### Density and volume per atom of crystals of space group P-3m1 that contain selenium

The density and volume per atom given here for 13 crystals of space group P-3m1 that contain selenium were obtained by calculation, using PBE as implemented in VASP. Please keep in mind that the mean atomic mass follows from the formula alone and did not come out of the calculations.

```
crystal	density (g/cm³)	volume per atom (Å³)	mean atomic mass (u)
W3Se2	13.2	17.91	141.9
SnPb5Se6	7.6	29.71	135.7
Cd4Se	6.9	25.56	105.7
InBiSe4	6.7	26.55	106.6
Zn2CdSe3	6.4	20.84	80.0
HfPdSe4	6.2	26.73	100.1
Ga2SnSe	6.0	23.37	84.3
ZnCd2SeS2	5.9	20.44	72.2
GaGe2Se	5.8	21.13	73.5
Ge2SnSe3	5.7	24.34	83.5
Se3O2	5.0	17.84	53.8
Cd3Se2	4.9	33.60	99.0
Zn3Se2	4.3	27.38	70.8
```

Of all crystals in the table, W3Se2 has the highest density (13.2 g/cm³) and Zn3Se2 the lowest (4.3 g/cm³). As a general tendency, the density is higher where the mean atomic mass is higher. Compare Cd3Se2 with ZnCd2SeS2. Although Cd3Se2 has the higher mean atomic mass (99.0 u, against 72.2 u for ZnCd2SeS2), its density of 4.9 g/cm³ is lower than the 5.9 g/cm³ of ZnCd2SeS2. Cd3Se2 is less dense than ZnCd2SeS2 even though its atoms are heavier. The reason is that they take up more room, with a volume per atom of 33.60 Å³ against 20.44 Å³. Another case is Ga2SnSe, whose mean atomic mass of 84.3 u is higher than the 80.0 u of Zn2CdSe3, while its density, 6.0 g/cm³, is lower than the 6.4 g/cm³ of Zn2CdSe3. The lower density of Ga2SnSe comes from the space its atoms take up. The volume per atom is 23.37 Å³, against 20.84 Å³ for Zn2CdSe3, which more than offsets the heavier atoms.